Calculated density and effective hole mass of crystals that contain bromine

This table collects density and effective hole mass for 12 crystals that contain bromine, each calculated with LDA in SIESTA 5.4.2.

```
crystal     structure  density (g/cm³)  hole mass (mₑ)
Mg4AsBr4Cl        P-6              3.3           1.775
Rb2TeBrCl5       I4mm              3.7           1.325
BiSbBr2O2        Imma              7.5           1.159
Hf2BrN2Cl         R3m              8.3           0.963
MgAgHBr2         Pmmm              5.1           0.850
Mg2BrCl3         P3m1              3.0           0.814
Ti2BrN2Cl         R3m              4.5           0.797
BiSb3Br4O4       I4mm              6.9           0.794
Li6IBrCl4        Cmmm              3.0           0.737
ZrBrN            Pmmn              5.0           0.630
TiZnBr6           R-3              5.1           0.544
SbSBr            Pnma              5.2           0.536
```

Of all entries, Mg4AsBr4Cl has the largest effective hole mass (1.775 mₑ) and SbSBr the smallest (0.536 mₑ). Effective hole mass does not follow density in any clear way here. Averaged over the 6 crystals that contain chlorine, the effective hole mass is 1.069 mₑ. The remaining crystals average 0.752 mₑ. LDA usually gives volumes slightly smaller than measured, and so densities slightly too high.